The maximum atomic spin moment and gap between filled and empty levels of 9 point defects in crystals that contain tin were computed with mBJ. VASP was used for all runs, and the table shows the results. All structures come from an earlier relaxation with r2SCAN.

```
crystal,crystal structure,defect,max. spin moment of an atom (μB),gap between filled and empty levels (eV)
Sn3N4,Fd-3m,"Sn vacancy (4-fold site), cell of 27 atoms",0.62,0.346
Si6Ge5Sn,P3m1,"Si vacancy (site 2 of 6), cell of 35 atoms",0.00,0.000
MgSnAsP,I2_12_12_1,"Ge-doped, cell of 32 atoms",0.33,0.614
Si7Sn,I-42m,"Co-doped, cell of 32 atoms",1.07,0.000
Ge2SnN4,Cc,12.5% Fe,3.83,1.190
GeSn3O8,Pmmm,"P-doped, cell of 24 atoms",0.45,1.287
SiSn6O8,F-43m,"Bi-doped, cell of 30 atoms",0.48,0.360
SnC,zinc blende,"Bi-doped, cell of 32 atoms",0.13,0.000
MgSnN2,R3m,"C-doped, cell of 28 atoms",0.51,0.000
```

The maximum atomic spin moment ranges from 0.00 μB for the Si vacancy in Si6Ge5Sn to 3.83 μB for Ge2SnN4 with 12.5% Fe. The data give no clear trend between the maximum atomic spin moment and the gap between filled and empty levels. The mean maximum atomic spin moment is 1.65 μB for the 3 crystals that contain nitrogen, and 0.41 μB for the others.